### Sheets that contain selenium, minimum direct gap, electron affinity and ionisation energy

For 12 sheets that contain selenium we now have minimum direct gap, electron affinity and ionisation energy, calculated at the PBE+D3 level in GPAW. They are all in the table. Before these calculations, all structures had been relaxed with PBE+D3(BJ).

| crystal | form | minimum direct gap (eV) | electron affinity (eV) | ionisation energy (eV) |
|---|---|---|---|---|
| ZnSe | single layer | 2.4 | 3.49 | 5.87 |
| Ga2SeS | 2 layers | 1.9 | 3.50 | 5.36 |
| GaSe | single layer | 2.2 | 3.52 | 5.59 |
| Sb2Se3 | single layer | 0.9 | 4.11 | 4.97 |
| As2Se3 | 2 layers | 0.8 | 4.15 | 4.91 |
| GaIn2Se3 | 2 layers | 1.2 | 4.22 | 5.36 |
| Sb4Te3Se3 | single layer | 0.7 | 4.41 | 4.78 |
| BiSbTeSe2 | 2 layers | 0.6 | 4.51 | 5.06 |
| InSe | parallel, Se over a hollow | 1.1 | 4.57 | 5.63 |
| InCuP2Se6 | 2 layers | 0.8 | 4.84 | 5.65 |
| Bi2Se3 | 2 layers | 0.5 | 5.08 | 5.56 |
| SnSe2 | parallel, Se over Sn | 0.8 | 5.24 | 5.76 |

The minimum direct gap runs from 0.5 eV for Bi2Se3 up to 2.4 eV for ZnSe. Roughly speaking, minimum direct gap runs against electron affinity: a larger electron affinity mostly goes with a smaller minimum direct gap. Compare InSe with As2Se3: electron affinity is 4.57 eV and 4.15 eV, minimum direct gap is 1.1 eV and 0.8 eV. So InSe has the larger electron affinity but the larger minimum direct gap. Mean minimum direct gap: 1.8 eV for the 3 crystals that contain gallium, 1.0 eV for all others.